## Volume per atom and density of crystals of space group P-43m that contain tin

We start with a table of 10 crystals of space group P-43m that contain tin. Its columns show the volume per atom and density, each calculated with MACE 0.3.16 at the MACE-MPA-0 level.

```
crystal,volume per atom (Å³),density (g/cm³)
Si3SnC4,11.77,4.4
SiGe4Sn3,26.82,5.2
SiSn7,33.37,5.3
Sn5C3,20.36,6.4
Hf4GeSn3,32.65,7.3
In7Ag4Sn,25.41,7.4
In7Cu4Sn,22.07,7.4
V4Co3Ni5Sn4,13.75,8.7
In7Au4Sn,25.11,9.4
NiCu4Pd7Sn4,15.49,10.3
```

The density ranges from 4.4 g/cm³ for Si3SnC4 up to 10.3 g/cm³ for NiCu4Pd7Sn4. If you compare the density with the volume per atom, you will not find any clear pattern here.

The density of a crystal is its mean atomic mass divided by its volume per atom. With the mass in u and the volume in Å³, multiplying by 1.6605 gives the density in g/cm³. If we pick out the 3 crystals that contain silicon, their average density is 5.0 g/cm³. For the others, it is 8.1 g/cm³. Although Hf4GeSn3 and In7Cu4Sn are almost level in density (7.3 g/cm³ against 7.4 g/cm³), the volume per atom of Hf4GeSn3 is 32.65 Å³ and that of In7Cu4Sn is 22.07 Å³.